## How crystals of space group P-4m2 compare in formation energy, elastic constant C33 and bulk modulus

For 12 crystals of space group P-4m2, we calculated the formation energy, elastic constant C33 and bulk modulus. The calculations used PBEsol and were carried out in Quantum ESPRESSO.

```
crystal     formation energy (eV/atom)  C33 (GPa)  bulk modulus (GPa)
GeSiC2                           0.053     351.32              204.22
B2AsP                           -0.216     310.26              155.38
HfSiC2                           0.022     278.75              176.37
InB3P4                          -0.130     257.77              130.22
HfSnC2                           0.323     203.77              144.08
Ge3C                             0.526     182.77              101.60
MgZnO2                          -2.062     148.58              132.53
SiGe3                            0.010     126.64               74.79
Al4As3P                         -0.468     112.13               75.55
Ga3InSb4                        -0.097      73.24               48.19
HgZnTe2                         -0.245      60.64               46.28
ZnCd2HgTe4                      -0.297      57.18               44.08
```

The elastic constant C33 and the bulk modulus mostly move together. A higher elastic constant C33 usually comes with a higher bulk modulus. B2AsP and HfSiC2 break the pattern. The elastic constant C33 of B2AsP, 310.26 GPa, is higher than the 278.75 GPa of HfSiC2. Even so, its bulk modulus is lower: 155.38 GPa against 176.37 GPa.

Crystals that contain carbon number 4 here. They have a mean bulk modulus of 156.57 GPa, while the others have one of 88.38 GPa. The bulk modulus spans a range from 44.08 GPa for ZnCd2HgTe4 to 204.22 GPa for GeSiC2.